We list below the band gap, ionisation energy and electron affinity of 15 films that contain silicon. None of these numbers is measured: all come from PBE0@PBE calculations run in GPAW 26.7.0. The crystal structures used here had been relaxed beforehand with PBEsol.

```
crystal           crystal structure                             film  band gap (eV)  ionisation energy (eV)  electron affinity (eV)
SiGeN2O(100)                      –           10 Å, N at the surface            5.1                    8.13                   2.988
Si2Ge2PN3O2(100)                  –           10 Å, P at the surface            3.7                    6.72                   2.993
Si3F(111)                         –  9 Å, H-capped, F at the surface            2.1                    7.23                   5.088
KAgSiO3(001)                   C2/c                            5.0 Å            4.8                    5.99                   1.152
SiGe(010)                      Ama2                  5.5 Å, H-capped            3.3                    5.99                   2.657
Si3H(111)                         –  9 Å, H-capped, H at the surface            2.3                    5.50                   3.150
Ca4SiGe(101)                 P4/mmm                            4.1 Å            1.5                    3.28                   1.737
K2SiF6(110)                   Fm-3m                           11.5 Å            9.8                   10.57                   0.809
MgSiN2(010)                  Pna2_1                            6.5 Å            4.7                    6.71                   2.035
Si3GeSn2(100)                 I-4m2                  8.3 Å, H-capped            2.1                    5.16                   3.015
LaTaSi2O8(100)                I-4m2                           10.3 Å            5.7                    8.57                   2.876
Si3Ge(001)                     P2/m                 20.1 Å, H-capped            1.8                    5.02                   3.197
Si3Ge2(001)                    C2/m                  5.3 Å, H-capped            3.6                    6.04                   2.400
Si2Ge3Sn(010)                  Imm2                  6.1 Å, H-capped            2.3                    4.93                   2.607
SnSiO4(100)                  Pmn2_1                            8.9 Å            3.0                    8.16                   5.180
```

If we compare two crystals, the one with the higher ionisation energy will in most cases also have the larger band gap. One exception: SnSiO4(100) has a higher ionisation energy than KAgSiO3(001) (8.16 eV against 5.99 eV), while its band gap is smaller (3.0 eV against 4.8 eV).